Calculated mean nearest-neighbour distance and Young's modulus for crystals that contain selenium

The mean nearest-neighbour distance and Young's modulus shown for these 18 crystals that contain selenium come from r2SCAN+D3(BJ) calculations run in VASP 6.6.1.

| crystal | structure | mean nearest-neighbour distance (Å) | Young's modulus (GPa) |
|---|---|---|---|
| WSeS | Cm | 2.4429 | 95 |
| WSe2 | P6_3/mmc | 2.5304 | 95 |
| MoSe2 | P6_3/mmc | 2.5263 | 88 |
| Sr4Se3S | Pm-3m | 3.0932 | 79 |
| TaSe2 | CdI2 type | 2.5920 | 74 |
| PdSe2 | CdI2 type | 2.5213 | 64 |
| HfSeS | P-3m1 | 2.5880 | 63 |
| ZrSeS | P-3m1 | 2.6457 | 61 |
| NbSe2 | P6_3/mmc | 2.5963 | 59 |
| ZrSe2 | CdI2 type | 2.6889 | 59 |
| SnSeS | P3m1 | 2.6247 | 53 |
| SbAsTeSe2 | P2/m | 2.7446 | 53 |
| Bi2Se2S | R-3m | 2.8689 | 52 |
| Sb2TeSe2 | C2/m | 2.8449 | 50 |
| Ga2TeSe | P6_3mc | 2.4948 | 47 |
| AlInSe2 | Cm | 2.4848 | 42 |
| CdPSe3 | R-3 | 2.3138 | 41 |
| CdSe | P6_3/mmc | 2.6473 | 40 |

The mean nearest-neighbour distance does not follow the Young's modulus in any clear way here.